# Computed densities of states near the Fermi level of crystals that contain iridium

Listed here are 14 crystals that contain iridium together with their densities of states near the Fermi level. The calculations used LDA as implemented in SIESTA. Before these calculations, all structures had been relaxed with r2SCAN. Only the mean atomic mass is not calculated. It is fixed by the formula.

```json
[
  {"crystal": "Al2RhIr", "structure": "P4/mmm", "DOS within 0.2 eV of the Fermi level (states/eV per atom)": 0.282, "mean atomic mass (u)": 87.3},
  {"crystal": "CoNi2Ir3Si3", "structure": "P3m1", "DOS within 0.2 eV of the Fermi level (states/eV per atom)": 0.896, "mean atomic mass (u)": 93.0},
  {"crystal": "AlIr7", "structure": "Fm-3m", "DOS within 0.2 eV of the Fermi level (states/eV per atom)": 0.781, "mean atomic mass (u)": 171.6},
  {"crystal": "Ti2IrSi2", "structure": "P4/mbm", "DOS within 0.2 eV of the Fermi level (states/eV per atom)": 0.538, "mean atomic mass (u)": 68.8},
  {"crystal": "IrRuO4", "structure": "Cmmm", "DOS within 0.2 eV of the Fermi level (states/eV per atom)": 0.461, "mean atomic mass (u)": 59.5},
  {"crystal": "IrRu7", "structure": "P-6m2", "DOS within 0.2 eV of the Fermi level (states/eV per atom)": 0.777, "mean atomic mass (u)": 112.5},
  {"crystal": "PtIr7", "structure": "Fmm2", "DOS within 0.2 eV of the Fermi level (states/eV per atom)": 1.271, "mean atomic mass (u)": 192.6},
  {"crystal": "Ti3Ir2W3", "structure": "Pmm2", "DOS within 0.2 eV of the Fermi level (states/eV per atom)": 0.635, "mean atomic mass (u)": 134.9},
  {"crystal": "MnIr", "structure": "Cmmm", "DOS within 0.2 eV of the Fermi level (states/eV per atom)": 1.000, "mean atomic mass (u)": 123.6},
  {"crystal": "ZrNbIr2", "structure": "Amm2", "DOS within 0.2 eV of the Fermi level (states/eV per atom)": 0.667, "mean atomic mass (u)": 142.1},
  {"crystal": "CuPt4Ir", "structure": "I422", "DOS within 0.2 eV of the Fermi level (states/eV per atom)": 1.228, "mean atomic mass (u)": 172.7},
  {"crystal": "V7Ir", "structure": "I4/mmm", "DOS within 0.2 eV of the Fermi level (states/eV per atom)": 0.880, "mean atomic mass (u)": 68.6},
  {"crystal": "CuIr", "structure": "Cmmm", "DOS within 0.2 eV of the Fermi level (states/eV per atom)": 1.073, "mean atomic mass (u)": 127.9},
  {"crystal": "Al6Cu2Ir", "structure": "P2/m", "DOS within 0.2 eV of the Fermi level (states/eV per atom)": 0.333, "mean atomic mass (u)": 53.5}
]
```

The density of states near the Fermi level is highest for PtIr7 and lowest for Al2RhIr, at 1.271 states/eV per atom and 0.282 states/eV per atom respectively. As a rule, the entries with a higher density of states near the Fermi level are also those with a higher mean atomic mass. Compare CoNi2Ir3Si3 with Ti3Ir2W3. CoNi2Ir3Si3 has the higher density of states near the Fermi level, 0.896 states/eV per atom against 0.635 states/eV per atom, and still its mean atomic mass of 93.0 u is lower than the 134.9 u of Ti3Ir2W3.